Minimum optical phonon frequency, maximum zone-centre phonon frequency without LO shift, density and volume per atom across crystals that contain lanthanum

This table lists the minimum optical phonon frequency, maximum zone-centre phonon frequency without LO shift, density and volume per atom of 11 crystals that contain lanthanum. We calculate all values with MACE-MPA-0 in MACE 0.3.16.

| crystal | min. optical phonon at Γ (cm⁻¹) | max. phonon at Γ, no LO shift (cm⁻¹) | density (g/cm³) | volume per atom (Å³) |
|---|---|---|---|---|
| LaYGa2O6 (Fm-3m) | -274.48 | 790.0 | 6.59 | 11.67 |
| LaScTaNbO8 (P2) | 70.65 | 770.8 | 6.15 | 13.18 |
| LaSc2BO6 (R32) | -76.98 | 990.8 | 4.53 | 12.30 |
| La4Te3O3 (P2/m) | -149.41 | 337.3 | 6.38 | 25.68 |
| La2AlGaO6 (R-3) | 41.67 | 687.6 | 6.71 | 11.64 |
| La2GaAgAu4 (R-3m) | 10.18 | 111.1 | 11.20 | 23.04 |
| LaTaPb2O6 (I4/m) | -118.76 | 741.6 | 8.78 | 15.70 |
| La2CdSiO6 (P4/mmm) | -391.31 | 998.1 | 6.65 | 12.84 |
| Ba2LaSbO6 (C2/m) | 18.00 | 682.5 | 6.31 | 16.61 |
| KLaZrHfO6 (I-4) | -103.42 | 737.6 | 6.43 | 14.03 |
| LaBiTe3 (Cmcm) | -40.88 | 144.0 | 6.91 | 35.10 |

At 35.10 Å³, the volume per atom of LaBiTe3 is the largest in the table. La2AlGaO6 sits at the other end with 11.64 Å³. Crystals with a higher maximum zone-centre phonon frequency without LO shift mostly have a smaller volume per atom. Compare LaScTaNbO8 with La2AlGaO6: LaScTaNbO8 has a higher maximum zone-centre phonon frequency without LO shift (770.8 cm⁻¹ against 687.6 cm⁻¹), and still its volume per atom is larger (13.18 Å³ against 11.64 Å³).

A negative value in the phonon table marks an imaginary frequency, and an imaginary frequency shows that the structure is not stable in this form.